For this part of the report, 6 boron-doped crystals were calculated with LDA in CP2K 2026.2, and their maximum atomic spin moment and maximum gap near the Fermi level are given in the table. Before these calculations, all structures had been relaxed with PBEsol.

| crystal | crystal structure | defect | max. spin moment of an atom (μB) | max. gap near the Fermi level (eV) |
|---|---|---|---|---|
| LaCO | C2/m | B-doped, cell of 24 atoms | 0.51 | 1.8 |
| Sc2Ge2O7 | C2/m | B-doped, cell of 33 atoms | 0.51 | 3.6 |
| Ge3N4 | I-43d | B-doped, cell of 28 atoms | 0.11 | 2.0 |
| GeC3O8 | C2 | B-doped, cell of 24 atoms | 0.15 | 4.0 |
| CsCSN | Pnma | B-doped, cell of 32 atoms | 0.57 | 3.8 |
| ZrSiO4 | F-43m | B-doped, cell of 24 atoms | 0.22 | 4.5 |

The maximum gap near the Fermi level ranged from 1.8 eV for B-doped LaCO to 4.5 eV for B-doped ZrSiO4. Sorting the crystals by maximum gap near the Fermi level did not bring them into any recognisable order of maximum atomic spin moment.